Maximum shift of a host atom and defect formation energy, calculated for point defects in crystals that contain carbon

Calculated values of maximum shift of a host atom and defect formation energy are given for 10 point defects in crystals that contain carbon. The calculations used PET-OMAD-S in UPET.

```
crystal,crystal structure,defect,max. shift of a host atom (Å),defect formation energy (eV)
Si7Ge6C,R3m,"Si vacancy (site 3 of 7), cell of 41 atoms",0.75,0.84
La3InC,Pm-3m,"In vacancy, cell of 39 atoms",0.13,2.38
Al3InC3,P-6m2,"Al vacancy (4-fold site), cell of 27 atoms",1.13,2.36
Si5Ge2SnC4,Cm,"Si interstitial, cell of 25 atoms",1.17,3.37
ZrHfC2,Pmmn,"C vacancy (next to 2 Hf and 4 Zr), cell of 31 atoms",0.10,1.34
Si7C,P-4m2,"Si-on-C antisite, cell of 32 atoms",0.30,-1.53
Hf3CN2,P-3m1,"Hf vacancy (next to 6 N), cell of 23 atoms",0.11,3.43
InC,rock salt,"C vacancy, cell of 31 atoms",0.08,-0.81
NbCr2Al2MoC2,P3m1,"C vacancy (next to 3 Cr and 3 Mo), cell of 31 atoms",0.07,1.11
ZrTiC2,R-3m,"Zr vacancy, cell of 27 atoms",0.07,8.96
```

The data show no evident relation between the maximum shift of a host atom and the defect formation energy. The defect formation energy of the Zr vacancy in ZrTiC2 is the highest in the table, at 8.96 eV, and that of the Si-on-C antisite in Si7C the lowest, at -1.53 eV. Energies are given for neutral defects, taking the pure elements as the source and sink of atoms.